The volume per atom and Fermi velocity given below for 9 crystals that contain platinum come from calculations with HISS in the unnamed plane-wave code.

```
crystal           volume per atom (Å³)  mean Fermi velocity (×10⁵ m/s)
Au2Pt (Immm)                      16.6                           11.56
AuPt2 (I4/mmm)                    15.8                            5.67
Pt3W (I4/mmm)                     14.9                            6.02
PdPt2 (I4/mmm)                    14.9                            5.18
Pt3Mo (I4/mmm)                    14.8                            6.62
PtMo (Pmma)                       14.8                            6.88
Pt2Rh (I4/mmm)                    14.5                            5.72
TiAlPt2 (P4/mmm)                  14.5                            6.12
PtRh2 (Immm)                      13.9                            5.38
```

Au2Pt stands out with the highest Fermi velocity, 11.56 ×10⁵ m/s, whereas the lowest value, 5.18 ×10⁵ m/s, is found for PdPt2. Sorting the crystals by volume per atom gives no clear ordering of the Fermi velocity.